# Table of mean nearest-neighbour distance, density of states near the Fermi level and product of resistivity and mean free path for crystals of three elements

Below are mean nearest-neighbour distance, density of states near the Fermi level and product of resistivity and mean free path of 10 crystals of three elements. We calculated them with VASP 6.6.1 at the SG4 level.

```
crystal  structure  mean nearest-neighbour distance (Å)  DOS within 0.2 eV of the Fermi level (states/eV per atom)  resistivity × mean free path (×10⁻¹⁶ Ω m²)
TaRuGe       P-6m2                                2.585                                                        0.5                                         9.7
V2GeC          R3m                                2.161                                                        0.7                                        10.8
NbRhIr2     P4/mmm                                2.733                                                        0.4                                        11.1
TaCo2Cu     P4/mmm                                2.524                                                        0.2                                        34.7
TaAl2Cu     P4/mmm                                2.726                                                        0.3                                        15.3
ScTiN2        R-3m                                2.141                                                        0.3                                         9.7
NbRuGe       P-6m2                                2.585                                                        0.5                                        10.1
ScHfN2        R-3m                                2.231                                                        0.2                                        10.2
TaCuIr2     P4/mmm                                2.681                                                        0.2                                        26.1
NbCo2Rh     P4/mmm                                2.597                                                        0.9                                         9.2
```

The product of resistivity and mean free path ranges from 9.2 ×10⁻¹⁶ Ω m² for NbCo2Rh to 34.7 ×10⁻¹⁶ Ω m² for TaCo2Cu. In this table, the density of states near the Fermi level tends to drop as the product of resistivity and mean free path rises. V2GeC breaks the pattern when set beside ScTiN2. Its product of resistivity and mean free path is larger (10.8 ×10⁻¹⁶ Ω m² against 9.7 ×10⁻¹⁶ Ω m²). Its density of states near the Fermi level, however, is higher (0.7 states/eV per atom against 0.3 states/eV per atom). Compare NbRuGe and ScHfN2. The product of resistivity and mean free path is almost equal (10.1 ×10⁻¹⁶ Ω m² and 10.2 ×10⁻¹⁶ Ω m²). The density of states near the Fermi level is clearly different (0.5 states/eV per atom and 0.2 states/eV per atom).